This table holds band gaps for 10 crystals that contain titanium. The values come from HSEsol calculations run in the unnamed plane-wave code. Before these calculations, the structures were relaxed with PBEsol. The mean atomic mass needs no calculation, since the formula already fixes it.

```
crystal,structure,mean atomic mass (u),band gap (eV)
TiO2,P3_221,26.62,5.0
TiO2,Pbcn,26.62,4.2
HfTiO4,P-4m2,48.39,3.9
TiO2,Pbca,26.62,3.8
BaTiO3,R3m,46.64,3.8
HfTiO4,Cmmm,48.39,3.7
TiO2,I4_1/amd,26.62,3.6
Ba4ZrTi3O12,Im-3m,48.81,3.5
Sr2HfTiO6,P4/mmm,49.76,3.3
CaTiAsBr,Pmm2,60.69,0.0
```

Crystals with a larger band gap mostly have a lower mean atomic mass. An exception appears with HfTiO4 (P-4m2) (band gap 3.9 eV, mean atomic mass 48.39 u) and TiO2 (I4_1/amd) (band gap 3.6 eV, mean atomic mass 26.62 u): the crystal with the larger band gap, HfTiO4 (P-4m2), has the higher mean atomic mass. Of all entries, TiO2 (P3_221) has the largest band gap (5.0 eV) and CaTiAsBr the smallest band gap (0.0 eV).